Values of surface energy, band gap, electron affinity and ionisation energy were computed with PBE in GPAW 26.7.0 for 6 films that contain aluminium. They are listed below.

```
crystal           crystal structure    film  surface energy (J/m²)  band gap (eV)  electron affinity (eV)  ionisation energy (eV)
AlGaIn2As4(010)                  Cm   6.3 Å                  0.560          0.468                    4.59                     5.1
AlGa2Sb3(100)                 I-4m2   8.8 Å                  0.471          0.642                    4.03                     4.7
Al3As2P(010)                   Imm2  12.0 Å                  0.751          1.099                    4.18                     5.3
Al2Ga2InAs5(010)                 Cm   4.1 Å                  0.467          1.750                    3.62                     5.4
AlBPN(11-20)                   P3m1   6.3 Å                  1.228          1.909                    3.39                     5.3
AlInO3(010)                      Cc   6.1 Å                  1.142          2.033                    4.37                     6.4
```

The ionisation energy is highest for AlInO3(010) (6.4 eV) and lowest for AlGa2Sb3(100) (4.7 eV). The band gap and the ionisation energy tend to increase together: crystals with a larger band gap mostly have a higher ionisation energy. This does not hold for AlGa2Sb3(100) and AlGaIn2As4(010): AlGa2Sb3(100) has the larger band gap of the two, 0.642 eV compared with 0.468 eV, while its ionisation energy of 4.7 eV is lower than the 5.1 eV of AlGaIn2As4(010). Averaged over the 3 crystals that contain gallium, the ionisation energy is 5.1 eV, compared with 5.7 eV for the remaining crystals.